The table lists the density, maximum atomic spin moment, formation energy and volume per atom of 8 crystals that contain vanadium. All values were calculated with PBEsol in VASP.

| crystal | structure | density (g/cm³) | max. spin moment of an atom (μB) | formation energy (eV/atom) | volume per atom (Å³) |
|---|---|---|---|---|---|
| VPF | Cmmm | 3.9 | 1.994 | -1.17 | 14.17 |
| TaNbV2O8 | Imm2 | 6.4 | 1.682 | -2.66 | 10.82 |
| TaNb2VO8 | Pm | 6.7 | 1.772 | -2.65 | 11.30 |
| V3Te2Se | P-6m2 | 7.2 | 1.878 | -0.10 | 18.63 |
| TaVO4 | P-4m2 | 8.4 | 1.829 | -2.54 | 9.81 |
| V2NiPt5Si8 | Pm | 9.9 | 0.889 | -0.60 | 14.20 |
| TaVCo2 | P4/mmm | 11.6 | 0.313 | -0.16 | 12.53 |
| Hf6NbVN8 | P2/m | 12.6 | 0.394 | -1.77 | 10.89 |

The maximum atomic spin moment is largest for VPF, with 1.994 μB. It is smallest for TaVCo2, with 0.313 μB. The density tends to fall as the maximum atomic spin moment rises. Some crystals do not follow this. V3Te2Se has a larger maximum atomic spin moment than TaNbV2O8, at 1.878 μB against 1.682 μB. Yet its density is higher, at 7.2 g/cm³ against 6.4 g/cm³. The mean maximum atomic spin moment is 1.761 μB for the 3 crystals that contain oxygen. It is 1.094 μB for the remaining ones.

Calculations of this kind do not show whether all of these crystals can be made. Some exist only on paper.